Below are the transverse speed of sound and elastic constant C13 of 12 crystals that contain indium, all calculated with PET-OMAD-S+D3(BJ) in UPET 0.3.1.

```
crystal      structure  transverse speed of sound (km/s)  C13 (GPa)
YInB2N4            R3m                              3.25         22
In4GeBi2Te       I-42m                              1.41         35
YSc2InN4         I-4m2                              4.57        105
ScInN2          P4/mmm                              4.36        123
Al4In3As4P3        R3m                              2.74         41
Ga3In2P5           R3m                              2.83         44
Ga5In2P7           R3m                              2.92         44
ScAl2InN4        P-42m                              3.94        140
Ga5In3N8          P3m1                              3.30         96
YSc2InN4          P4mm                              4.62        109
AlIn4As5           R3m                              2.21         38
Y3Sc2InN6        P-3m1                              4.42        100
```

Where the transverse speed of sound is higher, the elastic constant C13 tends to be higher too. YInB2N4 and Al4In3As4P3 go the other way. The transverse speed of sound is 3.25 km/s for YInB2N4 and 2.74 km/s for Al4In3As4P3, so higher for YInB2N4, but the elastic constant C13 of YInB2N4 is lower, 22 GPa against 41 GPa. With 3.25 km/s for YInB2N4 and 3.30 km/s for Ga5In3N8, the transverse speed of sound is close, but the elastic constant C13 comes out at 22 GPa and 96 GPa respectively.